Calculated band gap and volume per atom of crystals that contain yttrium

The table lists the band gap and volume per atom of 10 crystals that contain yttrium, as calculated with LDA in SIESTA 5.4.2. Measured band gaps are usually larger than those calculated with LDA.

```
crystal,band gap (eV),volume per atom (Å³)
YSn3 (Fm-3m),0.0,26.290
YPtBi (half-Heusler),0.0,24.119
YAg (CsCl type),0.0,21.828
Y2Ni2SiTe (R3m),0.4,18.664
Y2Ge2O5 (P-3m1),0.5,14.088
Y5AlN6 (P-6m2),0.7,15.583
YGa2InO6 (R3),2.5,10.974
Y2O3 (P-3m1),4.1,12.943
YAlO3 (R-3),4.7,10.924
KYF4 (R-3m),7.3,14.790
```

The volume per atom ranges from 10.924 Å³ for YAlO3 to 26.290 Å³ for YSn3. Crystals with a larger volume per atom mostly have a smaller band gap. Not all crystals follow this pattern. For KYF4, the volume per atom is 14.790 Å³ and thus larger than the 10.974 Å³ of YGa2InO6, while the band gap of KYF4 (7.3 eV) is larger than that of YGa2InO6 (2.5 eV). The 4 crystals that contain oxygen have a mean volume per atom of 12.232 Å³, against 20.212 Å³ for the remaining crystals.